So far, 14 crystals of space group R-3m have been calculated with PBEsol in VASP, and their density and mean nearest-neighbour distance are listed in the table. Only the mean atomic mass does not come from the calculations, since it follows directly from the formula.

```
crystal	density (g/cm³)	mean atomic mass (u)	mean nearest-neighbour distance (Å)
K4PI	2.0	52.38	3.2413
SnPb4Te5	8.0	158.55	3.1990
K5BrCl4	2.2	41.72	3.1447
ZnPb6Se7	8.2	132.96	2.9734
LuYAg6	9.9	113.89	2.8881
Cs4NiAs2Cl12	3.7	61.35	2.5961
LaTaP2Cl2	5.7	75.45	2.5760
HfVSi2	7.8	71.40	2.5197
Nb3V2N5	7.7	45.06	2.1133
Ti2N	5.0	36.58	2.0572
CaPd4O8	5.5	45.67	2.0568
Ba2SrNb2O8	5.2	52.01	2.0015
Mg2ScAl3O8	3.6	21.61	1.9437
MoB3	5.9	32.09	1.8672
```

Crystals with a larger mean nearest-neighbour distance mostly have a higher mean atomic mass as well, though not in every case. Against this trend, K5BrCl4 has a larger mean nearest-neighbour distance than HfVSi2 (3.1447 Å and 2.5197 Å), but its mean atomic mass of 41.72 u is lower than the 71.40 u of HfVSi2. In the comparison of K4PI with LuYAg6, we found a further exception. Here K4PI has the larger mean nearest-neighbour distance (3.2413 Å versus 2.8881 Å for LuYAg6), and still its mean atomic mass is lower (52.38 u versus 113.89 u). Close in mean nearest-neighbour distance, at 3.1990 Å and 3.1447 Å, SnPb4Te5 and K5BrCl4 still lie well apart in mean atomic mass, with 158.55 u and 41.72 u.